Density of states near the Fermi level, degree of spin polarisation near the Fermi level and maximum atomic spin moment of crystals of space group R3m

The 10 crystals of space group R3m in the table below were treated with PBE in FLEUR MaX-R8.1, and their calculated density of states near the Fermi level, degree of spin polarisation near the Fermi level and maximum atomic spin moment are listed. The mean atomic mass is not a calculated quantity but follows directly from the chemical formula.

```json
[
  {"crystal": "Mn2NiCuSb2", "mean atomic mass (u)": 79, "DOS within 0.2 eV of the Fermi level (states/eV per atom)": 0.343, "degree of spin polarisation (%)": 9.06, "max. spin moment of an atom (μB)": 3.9},
  {"crystal": "HfTi2Cr2N5", "mean atomic mass (u)": 45, "DOS within 0.2 eV of the Fermi level (states/eV per atom)": 0.358, "degree of spin polarisation (%)": 19.58, "max. spin moment of an atom (μB)": 2.2},
  {"crystal": "ZrTi2Cr2N5", "mean atomic mass (u)": 36, "DOS within 0.2 eV of the Fermi level (states/eV per atom)": 0.360, "degree of spin polarisation (%)": 20.85, "max. spin moment of an atom (μB)": 2.2},
  {"crystal": "RuBiO3", "mean atomic mass (u)": 72, "DOS within 0.2 eV of the Fermi level (states/eV per atom)": 0.518, "degree of spin polarisation (%)": 41.84, "max. spin moment of an atom (μB)": 0.6},
  {"crystal": "AlCoAg", "mean atomic mass (u)": 65, "DOS within 0.2 eV of the Fermi level (states/eV per atom)": 0.668, "degree of spin polarisation (%)": 44.63, "max. spin moment of an atom (μB)": 1.3},
  {"crystal": "CrTlS2", "mean atomic mass (u)": 80, "DOS within 0.2 eV of the Fermi level (states/eV per atom)": 0.394, "degree of spin polarisation (%)": 52.39, "max. spin moment of an atom (μB)": 2.8},
  {"crystal": "CoCuAg2", "mean atomic mass (u)": 85, "DOS within 0.2 eV of the Fermi level (states/eV per atom)": 0.709, "degree of spin polarisation (%)": 57.88, "max. spin moment of an atom (μB)": 1.8},
  {"crystal": "Co2Cu2Ag", "mean atomic mass (u)": 71, "DOS within 0.2 eV of the Fermi level (states/eV per atom)": 0.915, "degree of spin polarisation (%)": 66.05, "max. spin moment of an atom (μB)": 1.8},
  {"crystal": "Mn2FeCuSb2", "mean atomic mass (u)": 79, "DOS within 0.2 eV of the Fermi level (states/eV per atom)": 0.432, "degree of spin polarisation (%)": 97.21, "max. spin moment of an atom (μB)": 3.7},
  {"crystal": "Mn2CoCuSb2", "mean atomic mass (u)": 79, "DOS within 0.2 eV of the Fermi level (states/eV per atom)": 0.283, "degree of spin polarisation (%)": 97.29, "max. spin moment of an atom (μB)": 3.7}
]
```

Mn2NiCuSb2 shows the largest maximum atomic spin moment (3.9 μB) and RuBiO3 the smallest (0.6 μB). In general, the maximum atomic spin moment tends to be smaller where the density of states near the Fermi level is higher. This tendency is not without exceptions. Mn2FeCuSb2 has a higher density of states near the Fermi level than HfTi2Cr2N5 (0.432 states/eV per atom against 0.358 states/eV per atom), yet its maximum atomic spin moment is larger (3.7 μB against 2.2 μB). Whether all of these crystals can be prepared is not something the present calculations can decide, and several exist only on paper.